Density of states near the Fermi level and defect formation energy of mercury vacancies

The following table covers 6 mercury vacancies. Their density of states near the Fermi level and defect formation energy are not measured values but results of r2SCAN calculations that I carried out with GPAW.

| crystal | crystal structure | defect | DOS within 0.4 eV of the Fermi level (states/eV per atom) | defect formation energy (eV) |
|---|---|---|---|---|
| KHg2 | Imma | Hg vacancy, cell of 23 atoms | 0.444 | 0.1 |
| LiHg | CsCl type | Hg vacancy, cell of 31 atoms | 0.305 | 0.1 |
| MgHg2N2 | P-3m1 | Hg vacancy, cell of 34 atoms | 0.430 | 1.0 |
| Mg5Hg3 | P6_3/mcm | Hg vacancy, cell of 31 atoms | 0.297 | 1.1 |
| Na2Li4HgPb | P4/mmm | Hg vacancy, cell of 31 atoms | 0.368 | 1.3 |
| BaHg | CsCl type | Hg vacancy, cell of 31 atoms | 0.790 | 1.3 |

I find no clear connection between the density of states near the Fermi level and the defect formation energy of these crystals. The energies listed are those of neutral defects, where atoms are exchanged with the pure elements.